Computed Debye temperature, maximum zone-centre phonon frequency without LO shift, mean nearest-neighbour distance and minimum optical phonon frequency for a set of crystals of space group Cm that contain phosphorus

For 7 crystals of space group Cm that contain phosphorus, the Debye temperature, maximum zone-centre phonon frequency without LO shift, mean nearest-neighbour distance and minimum optical phonon frequency were calculated with PET-OMAD-S using UPET, and the results are given below.

<table>
<tr><th>crystal</th><th>elastic Debye temperature (K)</th><th>max. phonon at Γ, no LO shift (cm⁻¹)</th><th>mean nearest-neighbour distance (Å)</th><th>min. optical phonon at Γ (cm⁻¹)</th></tr>
<tr><td>AlIn4As4P</td><td>256.1</td><td>367</td><td>2.5406</td><td>46.15</td></tr>
<tr><td>TaNbP2</td><td>444.2</td><td>414</td><td>2.5132</td><td>124.78</td></tr>
<tr><td>Al2InBiP2</td><td>276.8</td><td>428</td><td>2.4517</td><td>52.42</td></tr>
<tr><td>Al2InSbP2</td><td>324.0</td><td>429</td><td>2.4393</td><td>63.46</td></tr>
<tr><td>Al6As5P</td><td>382.4</td><td>402</td><td>2.4211</td><td>69.04</td></tr>
<tr><td>Al2InAsP2</td><td>359.4</td><td>431</td><td>2.4061</td><td>72.56</td></tr>
<tr><td>Ga4B3P7</td><td>558.5</td><td>695</td><td>2.0946</td><td>83.09</td></tr>
</table>

Of all entries, TaNbP2 has the highest minimum optical phonon frequency, at 124.78 cm⁻¹, and AlIn4As4P the lowest, at 46.15 cm⁻¹. Crystals with a higher Debye temperature tend to have a higher minimum optical phonon frequency as well. An exception to this tendency is Al6As5P: its Debye temperature is higher than that of Al2InAsP2 (382.4 K against 359.4 K), yet its minimum optical phonon frequency is lower (69.04 cm⁻¹ against 72.56 cm⁻¹).

These calculations give no indication of whether every crystal listed can be made. Some of the crystals exist only on paper.